# Minimum direct gap, electron affinity and ionisation energy of films with (11-20) faces

For 11 films with (11-20) faces, we calculated the minimum direct gap, electron affinity and ionisation energy with LDA in GPAW, and the results are gathered in the table below. All structures had first been relaxed with PBEsol, and the calculations were then done on those structures.

```
crystal          crystal structure    film  minimum direct gap (eV)  electron affinity (eV)  ionisation energy (eV)
AlGaInP3(11-20)               P3m1   7.9 Å                     1.51                    4.39                     5.6
InBSb2(11-20)                 P3m1   4.0 Å                     0.71                    4.30                     5.0
LiInTe2(11-20)                P3m1   6.8 Å                     1.20                    4.28                     5.4
Mg2BrCl3(11-20)              P-6m2  10.8 Å                     2.56                    4.15                     6.7
GaN(11-20)                    R-3m   9.4 Å                     0.54                    4.08                     4.6
MgZnSe2(11-20)                P3m1   6.1 Å                     2.40                    3.81                     6.2
MgSe(11-20)               wurtzite   8.4 Å                     2.72                    3.80                     6.5
MgCdTe2(11-20)                P3m1   6.9 Å                     2.11                    3.72                     5.8
HgCdTe2(11-20)                P3m1   4.6 Å                     1.85                    3.71                     5.6
In3SbP2(11-20)                P3m1   4.3 Å                     1.76                    3.71                     5.3
AlGaPN(11-20)                 P3m1   3.5 Å                     2.47                    3.37                     5.8
```

The highest ionisation energy in the table belongs to Mg2BrCl3(11-20) (6.7 eV). The lowest ionisation energy belongs to GaN(11-20) (4.6 eV). Crystals with a higher ionisation energy mostly have a larger minimum direct gap as well, although this is a tendency rather than a strict rule. Not every pair follows this. Although AlGaInP3(11-20) has a higher ionisation energy than In3SbP2(11-20) (5.6 eV against 5.3 eV), its minimum direct gap is smaller (1.51 eV against 1.76 eV). Averaged over the 4 crystals that contain magnesium, the ionisation energy is 6.3 eV, compared with 5.3 eV for the remaining crystals.